## Mean nearest-neighbour distance, density and formation energy of crystals of space group Pmm2 that contain cobalt

This table holds calculated mean nearest-neighbour distance, density and formation energy for 10 crystals of space group Pmm2 that contain cobalt. The calculations used PET-OMat-S and were run in UPET 0.3.1. Mean atomic masses are given from the formula and are not calculation results. Some of these crystals exist only on paper. Calculations like these cannot show whether all of them can be made.

| crystal | mean nearest-neighbour distance (Å) | density (g/cm³) | mean atomic mass (u) | formation energy (eV/atom) |
|---|---|---|---|---|
| FeCo3 | 2.466 | 9.01 | 58.2 | 0.028 |
| MnFe2Co3Ni6 | 2.477 | 8.69 | 58.0 | -0.061 |
| CoNiCu2 | 2.483 | 9.00 | 61.2 | 0.104 |
| Fe2CoNi4Pt | 2.497 | 10.64 | 75.1 | -0.115 |
| Al6Co2Ni2CuPt | 2.507 | 7.20 | 54.6 | -0.603 |
| Mn2CoNi4Pt | 2.524 | 10.44 | 74.8 | -0.144 |
| CoCu2Ag | 2.569 | 9.23 | 73.5 | 0.269 |
| Co3Ni2Pt3 | 2.570 | 14.28 | 109.9 | -0.078 |
| MnCoNiPt | 2.574 | 12.04 | 91.9 | -0.070 |
| CoCu2Pt2Rh | 2.605 | 13.91 | 113.2 | -0.018 |

Crystals with a higher density mostly have a higher mean atomic mass as well. FeCo3 and CoNiCu2 go against this tendency. FeCo3 has the higher density of the two (9.01 g/cm³ against 9.00 g/cm³). Yet its mean atomic mass is lower: 58.2 u against 61.2 u. Mean atomic mass divided by volume per atom gives the density. In u and Å³, a factor of 1.6605 turns this into g/cm³.